# Calculated density of states near the Fermi level, density and volume per atom for crystals of space group P3m1

Calculations with PBE+D3(BJ) in GPAW supplied the density of states near the Fermi level, density and volume per atom for the 14 crystals of space group P3m1 listed here. No calculation was needed for the mean atomic mass, which is fixed by the composition of each crystal. Whether all of these crystals can be prepared is not something these calculations can settle, and several of them have so far existed only in theory.

| crystal | DOS within 0.2 eV of the Fermi level (states/eV per atom) | density (g/cm³) | volume per atom (Å³) | mean atomic mass (u) |
|---|---|---|---|---|
| VAsCl | 0.7 | 5.12 | 17.42 | 53.77 |
| NbMoSeS3 | 0.5 | 5.46 | 18.47 | 60.67 |
| TaMo2Se3S3 | 0.3 | 6.95 | 18.73 | 78.44 |
| TaNbSeS3 | 0.8 | 6.40 | 19.40 | 74.83 |
| PtMoTe2S2 | 0.5 | 8.32 | 20.31 | 101.73 |
| MoSnSeS3 | 0.3 | 5.28 | 20.43 | 64.97 |
| NbAsBr | 0.7 | 6.50 | 21.09 | 82.58 |
| Li2Ga2TeSe3 | 0.4 | 4.67 | 23.00 | 64.73 |
| Zr2VTe3Se3 | 0.5 | 6.42 | 24.52 | 94.79 |
| InAuSeS | 0.2 | 6.74 | 26.04 | 105.71 |
| AuBiSe2 | 0.2 | 8.14 | 28.77 | 140.97 |
| Sn2Te3Se | 0.5 | 6.62 | 29.23 | 116.53 |
| AuBiTe2 | 0.3 | 8.44 | 32.53 | 165.29 |
| GaInBi2 | 0.1 | 7.15 | 34.99 | 150.63 |

Crystals with a higher density tend, on the whole, to have a higher mean atomic mass as well. One departure from the rule concerns TaMo2Se3S3 and Zr2VTe3Se3. Although TaMo2Se3S3 has the higher density (6.95 g/cm³, compared with 6.42 g/cm³), its mean atomic mass of 78.44 u is lower than the 94.79 u of Zr2VTe3Se3.

The lower density of Zr2VTe3Se3 compared with TaMo2Se3S3 follows entirely from the space its atoms occupy: 24.52 Å³ per atom, against 18.73 Å³. This outweighs their greater mass. Those 3 crystals that contain bismuth average 7.91 g/cm³ in density, while the remaining ones average 6.23 g/cm³. Although their densities are almost equal (8.32 g/cm³ for PtMoTe2S2, 8.44 g/cm³ for AuBiTe2), the two differ markedly in mean atomic mass, at 101.73 u and 165.29 u.